For 14 crystals that contain gallium, we collect here the volume per atom, formation energy and density as obtained from SevenNet-l3i5 calculations carried out in SevenNet.

| crystal | volume per atom (Å³) | formation energy (eV/atom) | density (g/cm³) |
|---|---|---|---|
| YGaPt (P-62m) | 20.00 | -1.10 | 9.79 |
| BaTiGaIr (F-43m) | 19.00 | 0.14 | 9.77 |
| LiGa2Pd (Pm-3m) | 15.43 | -0.49 | 6.80 |
| LaYGa2O6 (R32) | 11.80 | -2.64 | 6.52 |
| NbGaSn2O6 (P4/mmm) | 12.94 | -1.71 | 6.36 |
| GaIn4As4P (I4mm) | 22.94 | -0.04 | 6.22 |
| ScAlGa2In2N6 (Cm) | 13.35 | -0.61 | 5.44 |
| YSc2GaN4 (R3m) | 11.88 | -1.37 | 5.32 |
| Ga2InAs3 (Cm) | 25.70 | -0.30 | 5.16 |
| Sc2AlGaN4 (Cm) | 10.49 | -1.24 | 4.80 |
| GaAlAs2 (P3m1) | 23.69 | -0.42 | 4.32 |
| Sc3GaN4 (P-6m2) | 13.03 | -1.40 | 4.15 |
| Al3GaIn2As3P3 (Cm) | 24.03 | -0.42 | 4.02 |
| AlGa3TeSeS2 (P1) | 26.92 | -0.52 | 3.91 |

The largest volume per atom in the table belongs to AlGa3TeSeS2 (26.92 Å³), and the smallest to Sc2AlGaN4 (10.49 Å³). A higher formation energy generally goes along with a larger volume per atom in this set. Among the departures from this tendency is BaTiGaIr. Its formation energy of 0.14 eV/atom exceeds the -0.52 eV/atom of AlGa3TeSeS2, whereas its volume per atom (19.00 Å³) is smaller than the 26.92 Å³ found for AlGa3TeSeS2. A second exception concerns Sc2AlGaN4 and NbGaSn2O6. Although Sc2AlGaN4 has the higher formation energy (-1.24 eV/atom against -1.71 eV/atom), its volume per atom is smaller than that of NbGaSn2O6 (10.49 Å³ against 12.94 Å³). Averaged over the 4 crystals that contain arsenic, the volume per atom is 24.09 Å³, while the remaining crystals average 15.48 Å³.